### Crystals that contain vanadium: volume per atom and maximum atomic spin moment

Calculated values (PBE+U, VASP) of the volume per atom and maximum atomic spin moment are listed for 9 crystals that contain vanadium. The column of mean atomic mass is derived from the formula alone.

```
crystal    structure  volume per atom (Å³)  mean atomic mass (u)  max. spin moment of an atom (μB)
K3VO3F2         Fmm2                  18.3                    28                               0.0
Na2YV5O15       Cmmm                  11.7                    27                               0.0
Na3Sr2VO6       Fddd                  14.0                    33                               0.0
Cs2VTlF6        R-3m                  20.9                    64                               1.9
BaSrVO4       Pna2_1                  16.3                    49                               1.0
Na3VCuO4        Cmcm                  14.2                    27                               0.5
V2Cu3O8          P-1                  14.4                    32                               0.5
Ca3V2O7       Cmc2_1                  12.1                    28                               1.0
Rb6V2O7       P2_1/c                  21.8                    48                               0.9
```

Of all entries, Rb6V2O7 has the largest volume per atom and Na2YV5O15 the smallest: 21.8 Å³ and 11.7 Å³. The volume per atom tends to be larger where the mean atomic mass is higher. Na3Sr2VO6 and K3VO3F2 go against this. Na3Sr2VO6 has the higher mean atomic mass (33 u against 28 u), yet its volume per atom is smaller: 14.0 Å³ against 18.3 Å³. Ca3V2O7 and Na3VCuO4 also depart from the tendency: the mean atomic mass of Ca3V2O7, 28 u, is higher than that of Na3VCuO4, 27 u, but the volume per atom of Ca3V2O7, 12.1 Å³, is smaller than that of Na3VCuO4, 14.2 Å³. Average volume per atom of the 3 crystals that contain sodium: 13.3 Å³. Of the others: 17.3 Å³.